Here we have 8 crystals of space group C2/m that contain oxygen. Their formation energy and net spin moment per atom were computed with PBE+U, using VASP.

| crystal | formation energy (eV/atom) | net moment per atom (μB) |
|---|---|---|
| GdNb3O9 | −3.221 | 0.538 |
| GdMoClO4 | −2.728 | 1.000 |
| Ti2V2Tl2O11 | −2.352 | 0.096 |
| Li2MnO3 | −2.196 | 0.500 |
| Li3Ni4SbO8 | −1.721 | 0.000 |
| Cs2Ni2O3F2 | −1.675 | 0.000 |
| Mn2SeO5 | −1.642 | 0.000 |
| MgFe3Hg3O8 | −1.210 | 0.320 |

The formation energy and the net spin moment per atom tend to move in opposite directions: where the formation energy is higher, the net spin moment per atom is mostly smaller. Look at MgFe3Hg3O8 and Li3Ni4SbO8 to see that the rule is not strict: MgFe3Hg3O8 has a higher formation energy (−1.210 eV/atom against −1.721 eV/atom), but a larger net spin moment per atom (0.320 μB against 0.000 μB).